# Mean nearest-neighbour distance and Debye temperature for a set of crystals of two elements

Here 9 crystals of two elements are compared by their mean nearest-neighbour distance and Debye temperature, each value calculated with PBE as implemented in VASP 6.6.1.

```
crystal,structure,mean nearest-neighbour distance (Å),elastic Debye temperature (K)
SrBr2,fluorite,3.229,161.19
InAg3,Cu3Au type,2.995,184.84
Mg3In,Cu3Au type,3.182,274.50
TiZn,R-3m,2.802,355.55
ZnO,P4_2/mnm,1.971,366.50
GaCo,CsCl type,2.496,397.67
Li2S,P6_3/mmc,2.476,415.95
GaN,P6_3/mmc,1.919,536.08
VB,rock salt,2.142,805.58
```

As a rule, though not without exceptions, a higher Debye temperature goes with a smaller mean nearest-neighbour distance in this table. Against the tendency, Li2S combines a higher Debye temperature than ZnO (415.95 K against 366.50 K) with a mean nearest-neighbour distance that is larger (2.476 Å against 1.971 Å). At the top of the range stands SrBr2, with a mean nearest-neighbour distance of 3.229 Å. At the bottom stands GaN, with 1.919 Å.